The mean nearest-neighbour distance and density of states near the Fermi level tabulated here were calculated for 8 crystals of space group P-62m. The calculations used PBEsol and were run in Quantum ESPRESSO. Of the quantities tabulated, only the mean atomic mass is obtained from the formula rather than calculated.

| crystal | mean nearest-neighbour distance (Å) | DOS within 0.2 eV of the Fermi level (states/eV per atom) | mean atomic mass (u) |
|---|---|---|---|
| Ru2P | 2.268 | 0.9 | 77.70 |
| TaMnSi | 2.432 | 0.6 | 87.99 |
| TiOsP | 2.442 | 0.7 | 89.69 |
| ZrRuP | 2.526 | 0.6 | 74.42 |
| MnPdGe | 2.545 | 0.4 | 78.00 |
| LaInPt | 2.926 | 0.7 | 149.60 |
| CaCdPb | 3.064 | 0.2 | 119.90 |
| CaHgSb | 3.077 | 0.3 | 120.81 |

The mean nearest-neighbour distance ranges from 2.268 Å for Ru2P up to 3.077 Å for CaHgSb. There is a general tendency for the mean nearest-neighbour distance to be smaller where the density of states near the Fermi level is higher, although the pattern is not strict. An exception is LaInPt compared with TaMnSi: although the density of states near the Fermi level of LaInPt is higher (0.7 states/eV per atom against 0.6 states/eV per atom), its mean nearest-neighbour distance is larger (2.926 Å against 2.432 Å).